### Table of Poisson's ratio, shear modulus, volume per atom and formation energy for crystals that contain selenium

The Poisson's ratio, shear modulus, volume per atom and formation energy shown here for 14 crystals that contain selenium come from MACE-MPA-0 calculations run in MACE.

\begin{tabular}{lrrrrr}
\hline
crystal & structure & Poisson's ratio & shear modulus (GPa) & volume per atom (Å³) & formation energy (eV/atom) \\
\hline
Zr4SeC2S & P-3m1 & 0.2449 & 98.72 & 16.060 & -1.289 \\
IrRu3Se8 & R-3 & 0.2527 & 102.41 & 18.229 & -0.423 \\
Na4SeSO8 & F222 & 0.2762 & 20.18 & 14.040 & -1.733 \\
BaLi2GeSe4 & I-42m & 0.2793 & 16.61 & 26.320 & -1.153 \\
In2CdTe2Se2 & Aem2 & 0.2805 & 12.77 & 34.022 & -0.491 \\
Mg3SnSe4 & Pm-3m & 0.2932 & 28.00 & 22.944 & -0.974 \\
AgTe2Se & I4/mmm & 0.3264 & 19.71 & 26.407 & -0.047 \\
MgCu2SiSe3S & Cm & 0.3433 & 21.70 & 21.672 & -0.579 \\
Cd4Te3Se & P-43m & 0.3443 & 11.86 & 35.020 & -0.517 \\
PdPt3Te5Se3 & R3 & 0.3464 & 25.45 & 23.094 & -0.298 \\
LiAgB2Se4 & I-4 & 0.3478 & 21.80 & 18.835 & -0.310 \\
PdPtSe4 & P2\_1/c & 0.3497 & 26.67 & 20.131 & -0.253 \\
PdSeS & P2\_13 & 0.3529 & 22.36 & 19.003 & -0.220 \\
CdSe & zinc blende & 0.3545 & 12.49 & 30.297 & -0.637 \\
\hline
\end{tabular}

The volume per atom and the shear modulus mostly move in opposite directions, so a larger volume per atom usually means a lower shear modulus. Compare Mg3SnSe4 with Na4SeSO8. Although the volume per atom of Mg3SnSe4 is larger (22.944 Å³ against 14.040 Å³), its shear modulus is higher, at 28.00 GPa against 20.18 GPa. IrRu3Se8 comes out on top for shear modulus with 102.41 GPa, while Cd4Te3Se sits at the bottom with 11.86 GPa.